**Calculated effective electron mass, density, band gap and mean nearest-neighbour distance for crystals that contain oxygen**

The effective electron mass, density, band gap and mean nearest-neighbour distance shown here were obtained from r2SCAN calculations in VASP 6.6.1 for 14 crystals that contain oxygen.

| crystal | electron mass (mₑ) | density (g/cm³) | band gap (eV) | mean nearest-neighbour distance (Å) |
|---|---|---|---|---|
| Li8Te3O (Pm-3m) | 0.40 | 3.4 | 1.96 | 2.42 |
| Zn6Te5O (P31m) | 0.11 | 5.8 | 0.44 | 2.36 |
| La2TaAlO7 (Cmmm) | 0.33 | 6.3 | 1.22 | 2.11 |
| Y3AlO6 (R-3) | 2.05 | 5.0 | 5.10 | 2.09 |
| TaBiO4 (Cmmm) | 0.67 | 8.8 | 2.11 | 2.04 |
| Zn2AlIn3O8 (R-3m) | 0.25 | 6.3 | 2.29 | 2.01 |
| Ga8GeSnO16 (P-1) | 0.27 | 5.7 | 2.84 | 1.87 |
| Al4GeO8 (C2/m) | 0.43 | 4.0 | 4.77 | 1.79 |
| Ag2SO4 (Fddd) | 0.47 | 5.4 | 1.65 | 1.73 |
| TiSiO4 (P321) | 2.44 | 2.1 | 4.16 | 1.69 |
| Si3Ge2O10 (Imm2) | 0.67 | 1.9 | 5.42 | 1.64 |
| BaHfN2O8 (P-3m1) | 0.73 | 4.9 | 3.73 | 1.54 |
| Si3CO8 (P3m1) | 0.59 | 2.1 | 5.82 | 1.50 |
| HgGeH2O4 (Pmc2_1) | 0.25 | 7.2 | 0.82 | 1.42 |

I found that a higher density usually went together with a smaller band gap. This did not hold for TaBiO4 and Zn6Te5O. The density of TaBiO4 was higher, 8.8 g/cm³ against 5.8 g/cm³, yet its band gap was larger, 2.11 eV against 0.44 eV.

Y3AlO6 and Li8Te3O likewise went against the tendency. In our results Y3AlO6 showed the higher density (5.0 g/cm³ versus 3.4 g/cm³) together with a larger band gap (5.10 eV versus 1.96 eV). The 3 crystals that contain silicon had a mean band gap of 5.13 eV, while the mean for the remaining crystals was 2.45 eV.

The calculations did not establish whether all of the crystals can be synthesised, and some of them are known only on paper.